### Distance to the site's neighbours and density of states near the Fermi level of germanium-doped crystals

This entry collects 9 germanium-doped crystals. For each one I list the distance to the site's neighbours and density of states near the Fermi level, calculated in the unnamed code at the r2SCAN+SOC level.

| crystal | crystal structure | defect | mean distance to neighbours (Å) | DOS within 0.4 eV of the Fermi level (states/eV per atom) |
|---|---|---|---|---|
| AlPt | P2_13 | Ge-doped, cell of 32 atoms | 2.6142 | 0.1 |
| NbN | WC type | Ge-doped, cell of 36 atoms | 2.3560 | 0.2 |
| Al3Cu2 | P-3m1 | Ge-doped, cell of 30 atoms | 2.5284 | 0.2 |
| AlCo2Si2 | P-3m1 | Ge-doped, cell of 45 atoms | 2.3321 | 0.3 |
| CoSi2 | fluorite | Ge-doped, cell of 24 atoms | 2.3355 | 0.3 |
| In2Pt | antifluorite | Ge-doped, cell of 24 atoms | 2.6474 | 0.4 |
| TiAlCu2 | Heusler | Ge-doped, cell of 32 atoms | 2.6224 | 0.4 |
| Ti2SbP | P6_3/mmc | Ge-doped, cell of 32 atoms | 2.7134 | 0.5 |
| InPt7 | Fm-3m | Ge-doped, cell of 32 atoms | 2.7781 | 0.9 |

Of all rows, Ge-doped InPt7 shows the highest density of states near the Fermi level, at 0.9 states/eV per atom. The lowest density of states near the Fermi level belongs to Ge-doped AlPt, at 0.1 states/eV per atom. Crystals with a larger distance to the site's neighbours mostly have a higher density of states near the Fermi level as well, though not in every case. One exception is Ge-doped AlPt: its distance to the site's neighbours is larger than that of Ge-doped AlCo2Si2 (2.6142 Å against 2.3321 Å), yet its density of states near the Fermi level is lower (0.1 states/eV per atom against 0.3 states/eV per atom).